## Density, minimum direct gap and lattice parameter a of crystals with the wurtzite structure

For this exercise we computed the density, minimum direct gap and lattice parameter a of 8 crystals with the wurtzite structure with PBE+rVV10L, using VASP 6.6.1, and collected the results in the following table. The mean atomic mass in the table is not a result of the calculations, since it follows directly from the chemical formula.

```json
[
  {"crystal": "SiC", "mean atomic mass (u)": 20.05, "density (g/cm³)": 3.18, "minimum direct gap (eV)": 3.9, "a (Å)": 3.088},
  {"crystal": "BP", "mean atomic mass (u)": 20.89, "density (g/cm³)": 2.97, "minimum direct gap (eV)": 2.7, "a (Å)": 3.193},
  {"crystal": "GaN", "mean atomic mass (u)": 41.87, "density (g/cm³)": 5.97, "minimum direct gap (eV)": 1.7, "a (Å)": 3.208},
  {"crystal": "SnC", "mean atomic mass (u)": 65.36, "density (g/cm³)": 6.63, "minimum direct gap (eV)": 0.8, "a (Å)": 3.589},
  {"crystal": "CdS", "mean atomic mass (u)": 72.23, "density (g/cm³)": 4.68, "minimum direct gap (eV)": 1.1, "a (Å)": 4.174},
  {"crystal": "InP", "mean atomic mass (u)": 72.90, "density (g/cm³)": 4.64, "minimum direct gap (eV)": 0.5, "a (Å)": 4.186},
  {"crystal": "CdSe", "mean atomic mass (u)": 95.69, "density (g/cm³)": 5.43, "minimum direct gap (eV)": 0.5, "a (Å)": 4.358},
  {"crystal": "CdTe", "mean atomic mass (u)": 120.00, "density (g/cm³)": 5.61, "minimum direct gap (eV)": 0.6, "a (Å)": 4.639}
]
```

Consider the series CdS 1.1 eV, CdSe 0.5 eV, CdTe 0.6 eV, in which a single element is replaced by the next one down its group. The minimum direct gap goes up at some steps and down at others. On the whole, the mean atomic mass falls as the minimum direct gap rises: where the minimum direct gap is larger, the mean atomic mass is usually lower.

Contrary to this tendency, CdTe has a larger minimum direct gap than InP (0.6 eV against 0.5 eV), while its mean atomic mass is higher (120.00 u against 72.90 u). If we split the table into the 3 crystals that contain cadmium and the remaining ones, the mean minimum direct gap is 0.7 eV for the first group and 1.9 eV for the second.